### Formation energy and maximum atomic spin moment computed for crystals that contain manganese

What follows is a table of formation energy and maximum atomic spin moment for 20 crystals that contain manganese, computed with PBEsol in GPAW 26.7.0. I should add that the mean atomic mass was not calculated in the runs. You get it from the formula alone.

```
crystal      structure  formation energy (eV/atom)  mean atomic mass (u)  max. spin moment of an atom (μB)
Mn3TeO6            R-3                       -1.22                  38.8                               4.3
MnS2              Pnma                       -0.57                  39.7                               2.1
Mn3Cd2O8          C2/m                       -1.55                  39.8                               2.7
MnFeB           P4/nbm                       -0.41                  40.5                               1.5
Mn2GeB          Pmn2_1                       -0.06                  48.3                               1.8
Ba3Mn2O8          R-3m                       -2.33                  50.0                               1.6
CaMn2AsP          I4mm                       -0.68                  51.2                               1.5
Ta2MnSnO8         C2/m                       -2.15                  55.3                               4.3
MnCo2Ni         P4/mmm                        0.02                  57.9                               2.0
MnNiBi2O6           R3                       -1.28                  62.8                               2.8
MnNi2Mo           Pmmm                        0.00                  67.1                               2.2
MnCoNiPd          Pmmm                        0.03                  69.7                               3.0
Mn5Mo3          P4/mmm                        0.13                  70.3                               1.8
HfMn6Ga6        P6/mmm                       -0.20                  71.3                               1.3
MnInNiCu        P4/mmm                        0.01                  73.0                               3.4
Mn2GaPt           Pmmm                       -0.21                  93.7                               3.0
MnZnTe2             Cm                       -0.15                  93.9                               3.9
MnFe2Pd5Pt2       P4mm                       -0.06                 108.9                               3.6
MnW             P4/mmm                        0.11                 119.4                               0.7
MnCo2Pt5          Cmmm                       -0.10                 143.5                               3.4
```

Averaged over the 3 crystals that contain platinum, the maximum atomic spin moment is 3.3 μB. For the remaining crystals the mean is 2.4 μB. The maximum atomic spin moment does not follow the formation energy in any obvious way in this set.